For 13 sheets that contain indium, the table gives the minimum direct gap and mean nearest-neighbour distance as calculated with PBE+D3(BJ) in GPAW 26.7.0.

| crystal | form | minimum direct gap (eV) | mean nearest-neighbour distance (Å) |
|---|---|---|---|
| InSb3Te6 | 2 layers | 0.482 | 2.98 |
| In2Sb2Te3Se3 | 2 layers | 0.508 | 2.82 |
| GaInTe2 | parallel, Te over Ga | 0.947 | 2.69 |
| GaIn3Te4 | 2 layers | 0.969 | 2.73 |
| In2Se2S | single layer | 1.006 | 2.59 |
| InTe | parallel, Te over a hollow | 1.102 | 2.82 |
| GaInSeS | parallel, Se over Ga | 1.215 | 2.51 |
| In2SeS | turned 180°, Se over a hollow | 1.221 | 2.59 |
| Ga3InSe4 | 2 layers | 1.344 | 2.50 |
| Ga4In2Se3S3 | 2 layers | 1.513 | 2.43 |
| Ga5In3Se8 | single layer | 1.756 | 2.51 |
| AlInS3 | 2 layers | 1.770 | 2.40 |
| Ga5InSe6 | single layer | 2.020 | 2.49 |

The minimum direct gap is largest for Ga5InSe6 (2.020 eV) and smallest for InSb3Te6 (0.482 eV). As a tendency, a smaller mean nearest-neighbour distance is found together with a larger minimum direct gap.

Compared with GaInTe2, InTe has the larger minimum direct gap (1.102 eV against 0.947 eV), yet its mean nearest-neighbour distance is larger, at 2.82 Å against 2.69 Å. For the 5 crystals that contain tellurium, the mean minimum direct gap is 0.802 eV, compared with 1.481 eV for the rest.